**Calculated minimum direct gap and surface energy for films that contain sodium**

We now look at 13 films that contain sodium. Their minimum direct gap and surface energy, as given below, come from PBEsol calculations carried out in GPAW.

| crystal | crystal structure | film | minimum direct gap (eV) | surface energy (J/m²) |
|---|---|---|---|---|
| NaBF4(001) | Cmcm | 10.3 Å | 7.98 | 0.123 |
| NaClO4(001) | Cmcm | 7.1 Å | 6.08 | 0.101 |
| NaAsF6(001) | Fm-3m | 12.1 Å | 5.10 | 0.084 |
| Cs2NaBr3(11-20) | P-3m1 | 4.7 Å | 4.14 | 0.130 |
| NaH(001) | rock salt | 14.3 Å | 3.89 | 0.231 |
| Na2PtH6(110) | Fm-3m | 7.7 Å | 3.64 | 0.287 |
| Na3I2Br(11-20) | P-6m2 | 6.5 Å | 3.55 | 0.209 |
| NaHO(110) | P2_1/m | 9.4 Å | 2.97 | 0.172 |
| Na2CdSnSe4(010) | C2/m | 8.0 Å | 1.51 | 0.258 |
| Na3AlP2(001) | Ibam | 9.0 Å | 1.31 | 0.561 |
| NaLaCd4P4(100) | P2/m | 7.0 Å | 0.99 | 0.542 |
| Na3Sb(0001) | P6_3/mmc | 9.5 Å | 0.61 | 0.283 |
| NaZnP(100) | P4/nmm | 10.0 Å | 0.59 | 0.623 |

For the minimum direct gap, the two extremes are NaBF4(001), at 7.98 eV, and NaZnP(100), at 0.59 eV. Crystals with a larger minimum direct gap mostly have a lower surface energy, although this is a tendency rather than a strict rule. Compare NaBF4(001) with NaAsF6(001). Although the minimum direct gap of NaBF4(001) (7.98 eV) is larger than that of NaAsF6(001) (5.10 eV), the surface energy of NaBF4(001) (0.123 J/m²) is higher than that of NaAsF6(001) (0.084 J/m²). A similar case involves NaH(001) and NaHO(110). Comparing the two, NaH(001) has the larger minimum direct gap at 3.89 eV, whereas NaHO(110) has 2.97 eV. Even so, the surface energy of NaH(001) is higher than that of NaHO(110), 0.231 J/m² against 0.172 J/m². If we separate out the 3 crystals that contain phosphorus, their minimum direct gap averages 0.96 eV. For the rest, the average is 3.95 eV.